Point defects in crystals that contain selenium compared by distance to the site's neighbours and change in volume per atom

The table lists 11 point defects in crystals that contain selenium with their distance to the site's neighbours and change in volume per atom. We calculate all values with PBEsol in VASP.

| crystal | crystal structure | defect | mean distance to neighbours (Å) | change in volume (%) |
|---|---|---|---|---|
| NaMo3Se3 | P6_3/m | Ca-doped, cell of 28 atoms | 3.28 | -2.279 |
| InCuSe2 | I-42d | 25% Si | 2.46 | -2.239 |
| TlBiSe2 | R-3m | Pb-doped, cell of 28 atoms | 3.03 | -1.170 |
| Sn2SeS3 | Ima2 | P-doped, cell of 24 atoms | 2.60 | -1.054 |
| Se | P3_221 | 11.1% Sb, +1.6% biaxial strain in the (0001) plane | 2.68 | -0.095 |
| Mg4TeSeS2 | P3m1 | 12.5% As, −2% biaxial strain in the (0001) plane | 2.52 | 0.828 |
| ZnSe | wurtzite | Cl-doped, cell of 36 atoms | 2.57 | 1.290 |
| Pb2SeS | P4/mmm | Br-doped, cell of 32 atoms | 3.20 | 1.331 |
| Sn4PbSe5 | I4/mmm | 20% Cl | 3.06 | 1.350 |
| ZnHgSeS | Pmm2 | 25% Cl, +3% biaxial strain in the (001) plane | 2.75 | 2.456 |
| Mg7SeS6 | Imm2 | 16.7% Sb | 2.87 | 4.925 |

- The distance to the site's neighbours neither rises nor falls in any clear way with the change in volume per atom here.
- The change in volume per atom of Ca-doped NaMo3Se3 is -2.279 %. The change in volume per atom of InCuSe2 with 25% Si is -2.239 %, nearly the same. Yet the distance to the site's neighbours is 3.28 Å for Ca-doped NaMo3Se3 and 2.46 Å for InCuSe2 with 25% Si.
- Group the crystals. Those that contain sulfur (5 of them) average 1.697 % in change in volume per atom. The remaining ones average -0.524 %.
- The change in volume per atom ranges from -2.279 % for Ca-doped NaMo3Se3 to 4.925 % for Mg7SeS6 with 16.7% Sb.